Crystals of four elements compared by density and band gap

The table lists the density and band gap of 11 crystals of four elements, calculated with BLYP+D3(BJ) in SIESTA. Calculations of this kind do not establish that all these crystals can be made, and some are known only on paper.

```
crystal      structure  density (g/cm³)  band gap (eV)
Mg2SiGeO6           R3            4.292            4.2
Mg2ZnCdSe4        P3m1            4.370            1.4
AlIn3AsP3         Aem2            4.436            0.9
Sr6GeCO2          Imm2            4.521            0.7
Cd3TeSeS          Imm2            5.407            0.6
Al2Ga2SbAs3       Amm2            4.576            0.4
AlGa3TlP5          R3m            4.509            0.4
GaInCu2O4        P-6m2            6.068            0.3
AlIn3SbP3         Aem2            4.565            0.3
AlGa3TlSb5         R3m            5.633            0.0
AlInBiAs          Pmm2            5.851            0.0
```

For the 3 crystals that contain oxygen, the mean band gap is 1.7 eV. For the rest it is 0.5 eV. As a tendency, the density is lower where the band gap is larger. Cd3TeSeS breaks this tendency: its band gap is larger than that of AlIn3SbP3 (0.6 eV against 0.3 eV), yet its density is higher (5.407 g/cm³ against 4.565 g/cm³).